Using PBEsol+D3(BJ) in SIESTA, the effective electron mass and effective hole mass were calculated for 7 crystals that contain tellurium, and the results are tabulated below. The geometries used were relaxed with r2SCAN in advance.

```
crystal      structure  electron mass (mₑ)  hole mass (mₑ)
MgZnTeSe            Cc                 0.1            0.36
Zn2TeSe          I-42d                 0.1            0.24
KNaIn2Te4         I422                 0.3            0.54
KInTe2          I4/mcm                 0.3            0.59
KNa3In4Te8        P422                 0.2            0.52
MgZn3Te2Se2         C2                 0.1            0.29
NaInTe2         I4/mcm                 0.2            0.48
```

Values of effective hole mass range from 0.24 mₑ for Zn2TeSe to 0.59 mₑ for KInTe2. The effective electron mass and the effective hole mass broadly move together: crystals with a larger effective electron mass generally have a larger effective hole mass. Of the entries, 4 contain indium. Their mean effective hole mass is 0.53 mₑ, compared with 0.30 mₑ for the others.